# Data set: volume per atom, density and effective hole mass of crystals of four elements

The data set covers 18 crystals of four elements. For each of them the volume per atom, density and effective hole mass were calculated in ABINIT with PBE, and the results are listed in the table. These results do not establish that all of the crystals can be made. Some of them exist only on paper.

```
crystal    structure  volume per atom (Å³)  density (g/cm³)  hole mass (mₑ)
HfTiPb2O6       Amm2                13.937              8.8            0.56
TaBi2SbO8       Immm                14.664              8.0            1.50
TaNbB2O8       I-4m2                 9.036              6.5            1.91
LuAl2GaO6         R3                10.232              6.4            3.22
Zr2HfSiO8       Cmm2                11.607              6.2            2.38
Na2BiSbO4         C2                16.137              5.7            1.01
Sr2YSbO6       Fm-3m                14.685              5.4            1.35
Zr2SiGeO8       Cmm2                10.883              5.2            2.19
Zr2TiSiO8       Cmm2                11.103              4.8            2.48
Zr2TiSiO8      I-4m2                11.845              4.5            4.28
Zr2HfTiS8      I-42m                20.578              4.5            0.57
BaSrSO        P4/mmm                25.502              4.4            1.18
VGaSi2O8       I-4m2                 9.643              4.4            1.83
KLi6BiO6        R-3m                11.081              4.1            1.76
Li2AsPSe4         P1                22.358              4.0            0.56
AlGaInP3        Imm2                22.642              3.7            0.23
TiSiSN2           Cm                14.687              3.1            1.19
Na2YAuCl6      Fm-3m                30.248              3.0            0.83
```

Of all entries, Zr2TiSiO8 (I-4m2) has the largest effective hole mass, at 4.28 mₑ, while AlGaInP3 has the smallest effective hole mass, at 0.23 mₑ. Across the table, crystals with a larger effective hole mass tend to have a smaller volume per atom, although the trend is not strict. An example that runs the other way is Zr2TiSiO8 (I-4m2), whose effective hole mass of 4.28 mₑ is larger than the 1.83 mₑ of VGaSi2O8, while its volume per atom, 11.845 Å³, is larger than the 9.643 Å³ found for VGaSi2O8. The mean effective hole mass is 1.97 mₑ among the 13 crystals that contain oxygen and 0.68 mₑ among the rest. A close match in effective hole mass does not imply a close match in volume per atom, as the comparison of BaSrSO and TiSiSN2 shows: their effective hole masses are 1.18 mₑ and 1.19 mₑ, their volumes per atom 25.502 Å³ and 14.687 Å³.